Below are 14 crystals of three elements. Their volume per atom and density were calculated with CHGNet 0.3.0. The program was the chgnet package. The mean atomic mass is not a result of the calculations. It follows from the formula.

```
crystal   structure  mean atomic mass (u)  volume per atom (Å³)  density (g/cm³)
LiTiO2          R3m                 21.70                 9.523             3.78
Hf3NbO8        Amm2                 63.03                11.241             9.31
Ga3AlN4        Pmm2                 36.52                11.413             5.31
MgTa2O6    P4_2/mnm                 53.58                11.747             7.57
NbAlO4         C2/m                 30.65                12.228             4.16
Zr2N2O           P1                 45.29                13.200             5.70
ZrTiO4         Pmma                 33.85                13.300             4.23
Ru4SiGe       P-6m2                 84.17                13.734            10.18
MnCoS2         R-3m                 44.50                14.109             5.24
AlCu3Ag4       Pmm2                 81.14                15.417             8.74
AlAg6Bi        Pmm2                110.40                19.482             9.41
Zn2SeS          R3m                 60.45                21.843             4.60
SrZn2As2      P-3m1                 73.64                23.316             5.24
GdIn5Rh      P4/mmm                119.18                23.697             8.35
```

As a rule, a higher mean atomic mass goes with a larger volume per atom in this table. An exception is Hf3NbO8. Its mean atomic mass of 63.03 u is higher than the 33.85 u of ZrTiO4. Its volume per atom of 11.241 Å³ is smaller than the 13.300 Å³ of ZrTiO4. 6 crystals in the table contain oxygen. Their mean volume per atom is 11.873 Å³. The mean for the others is 17.876 Å³. The largest volume per atom in the table belongs to GdIn5Rh, at 23.697 Å³. The smallest belongs to LiTiO2, at 9.523 Å³.